This table covers 14 crystals that contain selenium. For each, the elastic constant C11, shear modulus, transverse speed of sound and minimum optical phonon frequency were computed with SevenNet-0. SevenNet 0.13.0 was used.

```
crystal,structure,C11 (GPa),shear modulus (GPa),transverse speed of sound (km/s),min. optical phonon at Γ (cm⁻¹)
Zn4Te3Se,Pm-3m,89,20.5,1.8,-99
Mg4Zn4Se3S5,R3m,89,22.6,2.6,28
Pb7Se3S4,R-3m,73,21.2,1.7,20
ZrHfSeC,R3m,235,71.9,2.8,108
Al2GeSe,I-42d,67,17.2,2.2,77
MgSe,wurtzite,77,19.7,2.5,65
CdGeSe2,P4/mmm,98,32.4,2.3,-130
Zn2Cd2SeS3,P3m1,80,17.4,1.9,29
ZrHf3Se8,P-4m2,123,17.3,1.5,23
Zn2Cd2SeS3,R3m,87,19.1,2.0,36
Pb3SeS2,P-3m1,75,21.6,1.7,33
Cd3PbSe4,R3m,52,8.8,1.3,19
Mg3HgSe2S2,P3m1,69,15.3,2.0,27
FeAuSe2,R3m,49,10.3,1.2,39
```

At the top of the range in shear modulus stands ZrHfSeC, with 71.9 GPa. At the bottom stands Cd3PbSe4, with 8.8 GPa. A tendency is seen between elastic constant C11 and shear modulus. Where the elastic constant C11 is higher, the shear modulus is mostly higher too. Against this tendency, the shear modulus of ZrHf3Se8 (17.3 GPa) is lower than that of Pb3SeS2 (21.6 GPa), although ZrHf3Se8 has a higher elastic constant C11 (123 GPa against 75 GPa). By convention, an imaginary phonon frequency is written here as a negative number. Any structure with such a frequency is taken to be unstable in this form.